# Table of calculated volume per atom and maximum zone-centre phonon frequency without LO shift: crystals of three elements

The following table gives the volume per atom and maximum zone-centre phonon frequency without LO shift of 12 crystals of three elements, as calculated in VASP with PBEsol. The mean atomic mass column follows from the chemical formula and does not depend on the calculations.

| crystal | structure | mean atomic mass (u) | volume per atom (Å³) | max. phonon at Γ, no LO shift (cm⁻¹) |
|---|---|---|---|---|
| Na2CO3 | P6_3/mcm | 17.7 | 10.881 | 1408 |
| MgGaN | P4/nmm | 36.0 | 12.457 | 753 |
| NiSiAs | half-Heusler | 53.9 | 14.842 | 232 |
| HfSiC2 | Cm | 57.6 | 12.964 | 852 |
| NaTaS3 | R3c | 60.0 | 20.738 | 474 |
| ZrTaN2 | C2/m | 75.0 | 11.060 | 655 |
| Mn2TeSe | R-3m | 79.1 | 20.380 | 162 |
| Cd3TeSe2 | Cmc2_1 | 103.8 | 30.117 | 188 |
| Ni2RuPb | Heusler | 106.4 | 13.954 | 178 |
| GePb2Se3 | P-3m1 | 120.7 | 25.984 | 167 |
| Pt2SbAs | P-6m2 | 146.7 | 19.151 | 192 |
| Pb3Te2Se | I4/mmm | 159.3 | 31.796 | 112 |

- At the upper end of the maximum zone-centre phonon frequency without LO shift values is Na2CO3, with 1408 cm⁻¹. At the lower end is Pb3Te2Se, with 112 cm⁻¹.
- In most cases, a higher maximum zone-centre phonon frequency without LO shift goes together with a lower mean atomic mass.
- One exception: Pt2SbAs has a higher maximum zone-centre phonon frequency without LO shift than Mn2TeSe (192 cm⁻¹ against 162 cm⁻¹), while the mean atomic mass of Pt2SbAs is higher (146.7 u against 79.1 u).
- Taking the 4 crystals that contain selenium as one group, their mean maximum zone-centre phonon frequency without LO shift is 157 cm⁻¹. The remaining crystals have a mean of 593 cm⁻¹.